### Calculated band gap, ionisation energy, mean nearest-neighbour distance and layer spacing for sheets that contain indium

We calculate the band gap, ionisation energy, mean nearest-neighbour distance and layer spacing of 8 sheets that contain indium with r2SCAN+D3(BJ), using the unnamed code, and collect the results below.

\begin{tabular}{lrrrrr}
\hline
crystal & form & band gap (eV) & ionisation energy (eV) & mean nearest-neighbour distance (Å) & layer spacing (Å) \\
\hline
InSbS & 4 layers & 1.4 & 5.29 & 2.62 & 5.61 \\
In2Se3 & 2 layers & 1.3 & 5.68 & 2.62 & 7.09 \\
InGeTe3 & 2 layers & 1.1 & 5.51 & 2.63 & 7.21 \\
Ga3InSe4 & 2 layers & 1.8 & 5.83 & 2.47 & 8.14 \\
InS & 3 layers & 1.5 & 6.20 & 2.52 & 8.15 \\
GaIn2Se3 & 2 layers & 1.6 & 5.83 & 2.51 & 8.33 \\
InTe & turned 180°, Te over Te & 1.6 & 5.43 & 2.81 & 9.79 \\
In2Bi2Sb2Te9 & 2 layers & 0.4 & 5.20 & 2.97 & 10.33 \\
\hline
\end{tabular}

In2Bi2Sb2Te9 tops the table in mean nearest-neighbour distance with 2.97 Å. Ga3InSe4 sits at the bottom with 2.47 Å. A higher ionisation energy usually goes with a smaller mean nearest-neighbour distance in this set. The trend fails for InGeTe3 against InSbS: InGeTe3 leads in ionisation energy (5.51 eV against 5.29 eV), but its mean nearest-neighbour distance is larger (2.63 Å against 2.62 Å).